### Computed lattice parameters a of crystals of space group P6/mmm that contain silicon

The values in the table were obtained from PET-OMAD-S calculations in UPET 0.3.1 and cover the lattice parameters a of 12 crystals of space group P6/mmm that contain silicon. The column for mean atomic mass was filled in from the formulas, not from the calculations.

| crystal | a (Å) | mean atomic mass (u) |
|---|---|---|
| YSi2 | 4.06 | 48.4 |
| CaSi2 | 4.07 | 32.1 |
| SrSi2 | 4.11 | 47.9 |
| BaSi2 | 4.12 | 64.5 |
| TaSi2 | 4.39 | 79.0 |
| LaNi2Si3 | 5.15 | 56.8 |
| LaRe3Si2 | 5.40 | 125.6 |
| CaZrIr6Si4 | 5.44 | 116.4 |
| YRu3Si2 | 5.46 | 74.7 |
| LaLuRu6Si4 | 5.51 | 86.1 |
| BaTiIr6Si4 | 5.53 | 120.9 |
| LaRu3Si2 | 5.59 | 83.0 |

On the whole, the lattice parameter a was larger where the mean atomic mass was higher, although the tendency was not strict. The tendency did not hold for LaRe3Si2 and LaRu3Si2. Although the mean atomic mass of LaRe3Si2 was higher (125.6 u, compared with 83.0 u), its lattice parameter a came out smaller (5.40 Å, compared with 5.59 Å). The 3 crystals that contain ruthenium had a mean lattice parameter a of 5.52 Å, against 4.70 Å for the remaining crystals.